Here we give the minimum direct gaps of 6 crystals of space group Amm2. The values come from HSE06 calculations in the unnamed plane-wave code. The crystal structures were relaxed beforehand with PBE. Unlike the other columns, the mean atomic mass follows directly from the formula.

| crystal | minimum direct gap (eV) | mean atomic mass (u) |
|---|---|---|
| RbTaO3 | 4.475 | 62.9 |
| Ba2Sr2RuMoO8 | 1.157 | 55.4 |
| KTaO3 | 4.240 | 53.6 |
| NaTaO3 | 4.573 | 50.4 |
| LiTaO3 | 5.135 | 47.2 |
| Zr2HfSiO8 | 5.180 | 43.1 |

As a rule, the minimum direct gap is smaller where the mean atomic mass is higher. The rule does not always hold. Ba2Sr2RuMoO8 and RbTaO3 are a counterexample. With 62.9 u against 55.4 u, RbTaO3 has the higher mean atomic mass. But its minimum direct gap is larger: 4.475 eV, against 1.157 eV for Ba2Sr2RuMoO8. The minimum direct gap ranges from 1.157 eV for Ba2Sr2RuMoO8 to 5.180 eV for Zr2HfSiO8. The minimum direct gap shows no steady trend along LiTaO3 5.135 eV, NaTaO3 4.573 eV, KTaO3 4.240 eV, RbTaO3 4.475 eV, even though only one element changes down a group.